**Table of volume per atom and Young's modulus for crystals of two elements**

We calculated the volume per atom and Young's modulus of 15 crystals of two elements with rSCAN, using VASP. The table collects the results.

| crystal | structure | volume per atom (Å³) | Young's modulus (GPa) |
|---|---|---|---|
| SnO2 | rutile | 12.0 | 260 |
| ZrN | rock salt | 12.0 | 402 |
| SiGe | zinc blende | 21.4 | 153 |
| ZrAs | rock salt | 20.3 | 174 |
| HfPt | CsCl type | 18.1 | 101 |
| InN | wurtzite | 15.6 | 158 |
| Si2Ge | I4_1/amd | 20.9 | 158 |
| TiN | rock salt | 9.5 | 495 |
| PbS | rock salt | 26.4 | 84 |
| BaTe | rock salt | 44.5 | 45 |
| TiC | zinc blende | 13.1 | 129 |
| VN | rock salt | 8.6 | 451 |
| SnC | zinc blende | 16.1 | 232 |
| SiC | zinc blende | 10.3 | 475 |
| CaO | rock salt | 13.8 | 200 |

Crystals with a larger volume per atom mostly have a lower Young's modulus. Compare ZrAs and TiC. The volume per atom of ZrAs is larger, 20.3 Å³ against 13.1 Å³, but its Young's modulus is higher: 174 GPa against 129 GPa. Of the crystals here, 4 contain nitrogen. The Young's modulus averages 376 GPa among them and 183 GPa among the rest.